For 8 crystals with the fcc structure, the table reports the quasiparticle mass enhancement, maximum instantaneous d-shell moment and maximum lasting d-shell moment, computed at the PBEsol+DMFT level in w2dynamics. All calculations start from structures previously relaxed with r2SCAN. DMFT describes the paramagnet at 600 K.

| crystal | mass enhancement | max. instantaneous moment of a d shell (μB) | max. lasting moment of a d shell (μB) |
|---|---|---|---|
| Pd | 1.293 | 0.73 | 0.134 |
| Mo | 1.132 | 1.78 | 0.125 |
| Mn | 1.774 | 2.11 | 0.591 |
| Ru | 1.223 | 1.60 | 0.143 |
| Rh | 1.217 | 1.33 | 0.125 |
| Ni | 2.246 | 1.04 | 0.317 |
| Co | 2.191 | 1.61 | 0.729 |
| Nb | 1.137 | 1.76 | 0.152 |

In general, a larger maximum lasting d-shell moment is accompanied by a larger quasiparticle mass enhancement, with some exceptions. One case that departs from this is Nb, whose maximum lasting d-shell moment of 0.152 μB exceeds the 0.134 μB of Pd, while its quasiparticle mass enhancement of 1.137 is smaller than the 1.293 of Pd.